**Effective electron mass and band gap of crystals of space group Imm2: calculated values**

The table below lists the effective electron mass and band gap of 9 crystals of space group Imm2, as they were calculated with PBEsol in VASP 6.6.1.

\begin{tabular}{lrr}
\hline
crystal & electron mass (mₑ) & band gap (eV) \\
\hline
Al5SbAs2P2 & 0.4 & 0.84 \\
Al3Ga2Sb4As & 0.1 & 0.46 \\
Mg2SiH2O5 & 0.5 & 4.32 \\
Sc2Al2GaSb5 & 0.9 & 0.70 \\
Mg5TeSe2S2 & 0.2 & 1.77 \\
GaInCu2O4 & 0.5 & 0.50 \\
BaSrMgO3 & 0.4 & 1.41 \\
GaB2P3 & 0.3 & 0.36 \\
Mg2Zn2SiSnO8 & 0.3 & 1.85 \\
\hline
\end{tabular}

No clear relation between the effective electron mass and the band gap appeared in this table. Of all the crystals listed, Sc2Al2GaSb5 had the largest effective electron mass and Al3Ga2Sb4As the smallest.